With PBE in CP2K, the lattice parameter b and band gap were calculated for 10 crystals of space group P2_1/m that contain sulfur. The results are listed in the table.

```
crystal  b (Å)  band gap (eV)
Fe2SeS   3.325          0.000
NbMoS3   3.289          0.000
HfTiS4   3.684          0.678
Co2SeS   3.314          0.000
ZrHfS4   3.825          1.100
TaNbS5   4.554          0.909
Mo2SbS2  3.231          0.000
Re2SbS2  3.173          0.000
Zn2SeS   3.742          0.451
ZrTiS4   3.728          0.621
```

The band gap and the lattice parameter b tend to rise together. A larger band gap is mostly found with a larger lattice parameter b. One exception is HfTiS4 compared with Zn2SeS: HfTiS4 has the larger band gap of the two (0.678 eV against 0.451 eV), yet its lattice parameter b is smaller (3.684 Å against 3.742 Å). The lattice parameter b ranges from 3.173 Å for Re2SbS2 to 4.554 Å for TaNbS5.